Crystals that contain copper compared by formation energy, elastic constant C11 and elastic constant C33

The table below lists the formation energy, elastic constant C11 and elastic constant C33 of 7 crystals that contain copper. I calculate all values with PBEsol in SIESTA 5.4.2.

| crystal | formation energy (eV/atom) | C11 (GPa) | C33 (GPa) |
|---|---|---|---|
| NbCu3Te3Se (R3m) | −0.19 | 70.4 | 54.7 |
| CuPbH4 (P4/mmm) | 0.40 | 76.5 | 94.8 |
| InCuSeS (P3m1) | −0.34 | 82.4 | 109.9 |
| TiCu (NiAs type) | 0.43 | 120.2 | 194.8 |
| TiAlCoCu (P4mm) | −0.38 | 227.8 | 221.8 |
| TiAlCu (P3m1) | −0.06 | 172.7 | 262.7 |
| GaCuS2 (R-3m) | −0.38 | 100.4 | 285.4 |

The elastic constant C11 is highest for TiAlCoCu, at 227.8 GPa, and lowest for NbCu3Te3Se, at 70.4 GPa. Crystals with a higher elastic constant C33 mostly have a higher elastic constant C11 as well, though not without exception. Against this tendency, GaCuS2 has a higher elastic constant C33 than TiAlCoCu (285.4 GPa against 221.8 GPa) and yet a lower elastic constant C11 (100.4 GPa against 227.8 GPa). Averaged over the crystals that contain titanium, 3 in all, the elastic constant C11 is 173.6 GPa. For the rest it is 82.4 GPa.